Crystals of space group P2_1/c: volume per atom and density

In this section we compare 9 crystals of space group P2_1/c. With SevenNet-0 in SevenNet, we calculate their volume per atom and density, which the table lists. The column for mean atomic mass needs no calculation, since the formula alone determines it.

```
crystal    volume per atom (Å³)  density (g/cm³)  mean atomic mass (u)
Na2CuC2O6                 12.19            2.843                 20.87
TiO2                       9.92            4.455                 26.62
LuScAl2O6                 11.26            5.454                 36.99
NbInO4                    11.71            6.422                 45.29
TaNbO4                    12.15            7.694                 56.31
LaCuS2                    20.81            5.319                 66.64
MgNiTe4                   25.43            6.457                 98.90
Ag2Te                     23.54            8.073                114.45
RhBi2                     25.47           11.319                173.62
```

As a rule, the table shows a larger volume per atom for crystals whose mean atomic mass is higher. The trend breaks for LuScAl2O6 and Na2CuC2O6. Although the mean atomic mass of LuScAl2O6 is higher (36.99 u, compared with 20.87 u for Na2CuC2O6), the volume per atom of LuScAl2O6 is smaller (11.26 Å³, compared with 12.19 Å³). Taking the 5 crystals that contain oxygen as one group, we obtain a mean volume per atom of 11.45 Å³. The other crystals give 23.81 Å³.